This page collects calculated ionisation energy, minimum direct gap and surface energy for 6 films with (111) faces that contain chlorine. The calculations used PBEsol as implemented in VASP 6.6.1.

| crystal | crystal structure | film | ionisation energy (eV) | minimum direct gap (eV) | surface energy (J/m²) |
|---|---|---|---|---|---|
| Cs2TeCl6(111) | Fm-3m | 12.1 Å | 6.1 | 2.797 | 0.06 |
| Cs2HfCl6(111) | Fm-3m | 11.9 Å | 6.8 | 4.216 | 0.06 |
| Cs2SnCl6(111) | Fm-3m | 11.9 Å | 6.8 | 2.790 | 0.07 |
| Rb2TiCl6(111) | Fm-3m | 17.1 Å | 6.6 | 2.189 | 0.07 |
| Cs2TiCl6(111) | Fm-3m | 11.8 Å | 6.6 | 2.327 | 0.07 |
| Rb2PdCl6(111) | Fm-3m | 22.7 Å | 6.7 | 1.265 | 0.08 |

Sorting by minimum direct gap roughly reverses the order by surface energy: a larger minimum direct gap mostly goes with a lower surface energy.